**Transverse speed of sound, volume per atom and Young's modulus in crystals of three elements, calculated values**

Below are 8 crystals of three elements. The columns give their transverse speed of sound, volume per atom and Young's modulus. These values come from PBEsol calculations in VASP.

```
crystal           transverse speed of sound (km/s)  volume per atom (Å³)  Young's modulus (GPa)
Mg6SeS5 (P-62m)                                3.8                 17.92                    110
Co2WMo (Cmmm)                                  3.2                 12.61                    349
Al4GaAs5 (I-4)                                 3.2                 22.88                    101
AlWMo (I4mm)                                   3.0                 15.31                    257
CoNiW2 (Pmmm)                                  2.9                 12.84                    344
NaLuS2 (R-3m)                                  2.6                 21.16                     85
Cs4BrCl3 (Im-3m)                               1.6                 34.97                     26
RbInBr4 (P2_1/c)                               1.3                 34.19                     18
```

The volume per atom mostly falls as the Young's modulus grows. A few crystals may break this pattern. Al4GaAs5 and NaLuS2 go against this tendency. Al4GaAs5 has the higher Young's modulus, 101 GPa against 85 GPa. Yet its volume per atom is larger, 22.88 Å³ against 21.16 Å³.